These are calculated values, not measured ones: band gaps for 17 crystals of two elements, computed with mBJ using VASP. These runs start from structures that had already been relaxed with PBE. The mean atomic mass column needs no calculation, since it is fixed by the formula.

\begin{tabular}{lrr}
\hline
crystal & mean atomic mass (u) & band gap (eV) \\
\hline
ZrO2 (P2\_1/c) & 41.07 & 4.606 \\
TiC (zinc blende) & 29.94 & 1.131 \\
BiF3 (Fm-3m) & 66.49 & 5.135 \\
Si3P4 (P6\_3/m) & 29.74 & 0.459 \\
BP (zinc blende) & 20.89 & 2.087 \\
CdSe (wurtzite) & 95.69 & 1.916 \\
In2O3 (Ia-3) & 55.53 & 2.895 \\
Cs2Se (P2\_1/c) & 114.93 & 3.461 \\
PbF2 (fluorite) & 81.73 & 5.880 \\
YF3 (Pnma) & 36.48 & 9.029 \\
SnSe2 (Fd-3m) & 92.22 & 0.977 \\
SrTe (rock salt) & 107.61 & 2.446 \\
Au2O3 (Fdd2) & 88.39 & 1.928 \\
TiO2 (P4\_2/mnm) & 26.62 & 2.658 \\
SrF2 (Pnma) & 41.87 & 9.910 \\
BN (zinc blende) & 12.41 & 5.789 \\
PbTe (zinc blende) & 167.40 & 1.211 \\
\hline
\end{tabular}

There is no clear trend between the band gap and the mean atomic mass here. A close match in band gap does not mean a close mean atomic mass. PbF2 and BN have 5.880 eV and 5.789 eV, but 81.73 u and 12.41 u.